For this numerical experiment the bulk modulus and volume per atom of 6 crystals that contain mercury were calculated with PET-OMAD-S, using UPET, and the results are collected in the following table. The mean atomic mass listed for each crystal follows from its formula alone and does not come from the calculations.

```
crystal,structure,bulk modulus (GPa),volume per atom (Å³),mean atomic mass (u)
ZnCd4HgTe6,Pm,41,33.20,123
Cu2HgPbTe4,I-42m,47,30.42,131
ZnHg3Te2S2,Cm,50,27.93,123
Y2CdHg,P4/mmm,63,24.81,123
Zn3Hg2SeS4,R3m,65,22.15,80
Zn4Cd2Hg2P4Br3Cl,Fmm2,39,25.39,80
```

On the whole, the bulk modulus is lower where the volume per atom is larger, even if not every pair of crystals follows this pattern. An exception to the trend appears when Cu2HgPbTe4 is compared with Zn4Cd2Hg2P4Br3Cl. The volume per atom of Cu2HgPbTe4, 30.42 Å³, is larger than that of Zn4Cd2Hg2P4Br3Cl, 25.39 Å³, and still its bulk modulus is higher, 47 GPa against 39 GPa. The 3 crystals that contain tellurium have a mean bulk modulus of 46 GPa, while the remaining crystals average 56 GPa.